The table lists the net spin moments per atom of 8 crystals of four elements, calculated with r2SCAN in VASP. Structures: relaxed with PBE+U before the calculations reported here. The formula alone fixes the mean atomic mass, so it is not a result of the calculations.

| crystal | structure | mean atomic mass (u) | net moment per atom (μB) |
|---|---|---|---|
| LaMn3B4O12 | R32 | 26.95 | 0.600 |
| RbLi2CrO3 | Cmcm | 28.48 | 0.429 |
| Rb2MnNiF8 | P2_1/c | 36.38 | 0.417 |
| Ba4HfCr3O12 | Cmmm | 53.79 | 0.300 |
| BaCa4V5O15 | P1 | 31.69 | 0.111 |
| Rb2Co2Sb2O7 | C2/m | 49.56 | 0.001 |
| Li2Mn2Si2O7 | Ama2 | 22.46 | 0.001 |
| Mn2CoB2O6 | Pnnm | 26.04 | 0.000 |

LaMn3B4O12 has the largest net spin moment per atom in the table, 0.600 μB. Mn2CoB2O6 has the smallest net spin moment per atom, 0.000 μB. Across this table, net spin moment per atom and mean atomic mass vary without a clear connection.